### Debye temperature, lattice parameter a and elastic constant C44 for a set of crystals with the rock-salt structure

Below are the Debye temperature, lattice parameter a and elastic constant C44 of 17 crystals with the rock-salt structure. All values were calculated with CHGNet 0.3.0, using the chgnet package.

\begin{tabular}{lrrr}
\hline
crystal & elastic Debye temperature (K) & a (Å) & C44 (GPa) \\
\hline
LaSb & 91.4 & 6.5294 & 2.00 \\
SnSe & 76.5 & 6.0614 & 1.75 \\
GeTe & 99.8 & 6.0122 & 3.77 \\
LaP & 196.9 & 6.0108 & 10.72 \\
LaS & 208.7 & 5.8768 & 11.58 \\
LaN & 289.8 & 5.2965 & 51.32 \\
ThN & 283.2 & 5.1716 & 53.45 \\
NaH & 393.3 & 4.8260 & 10.46 \\
HfC & 383.1 & 4.6502 & 82.16 \\
ScN & 586.5 & 4.5228 & 79.16 \\
TaC & 297.0 & 4.4847 & 49.39 \\
TaN & 126.7 & 4.4269 & 3.15 \\
MoC & 196.8 & 4.3788 & 5.29 \\
TiC & 706.9 & 4.3335 & 89.53 \\
ZnO & 387.0 & 4.3308 & 61.18 \\
MgO & 736.9 & 4.2568 & 87.73 \\
VN & 232.8 & 4.1265 & 2.30 \\
\hline
\end{tabular}

In most cases, a crystal whose elastic constant C44 is higher also has a higher Debye temperature. ThN and NaH run against this tendency. ThN has the higher elastic constant C44, 53.45 GPa against 10.46 GPa, but its Debye temperature, 283.2 K, is lower than the 393.3 K of NaH. Another counterexample: the elastic constant C44 is higher for MoC (5.29 GPa) than for VN (2.30 GPa), whereas the Debye temperature is lower for MoC (196.8 K) than for VN (232.8 K).